Listed below are 9 crystals that contain oxygen together with their minimum direct gaps. These values were obtained from HSE06 calculations in the unnamed plane-wave code. Structural relaxation was carried out in advance with r2SCAN, not with the method used for the values reported here. The mean atomic mass is not a calculated result. It follows directly from the chemical formula.

| crystal | mean atomic mass (u) | minimum direct gap (eV) |
|---|---|---|
| HfO2 (P4_2/nmc) | 70 | 6.4 |
| MgZnCd2O4 (P3m1) | 47 | 1.5 |
| LaLuAl2O6 (P-3m1) | 46 | 5.4 |
| Zr2HfTiO8 (P2/m) | 45 | 4.0 |
| GaCuO2 (R-3m) | 41 | 3.8 |
| AlInO3 (R32) | 38 | 4.6 |
| ZnGeO3 (R-3) | 37 | 4.6 |
| TiGe3O8 (Pmmm) | 33 | 3.1 |
| TiZnO3 (R-3) | 32 | 4.8 |

At 6.4 eV, the minimum direct gap of HfO2 is the largest in this set. That of MgZnCd2O4, at 1.5 eV, is the smallest. The minimum direct gap and the mean atomic mass of these crystals do not appear to be related in any clear way.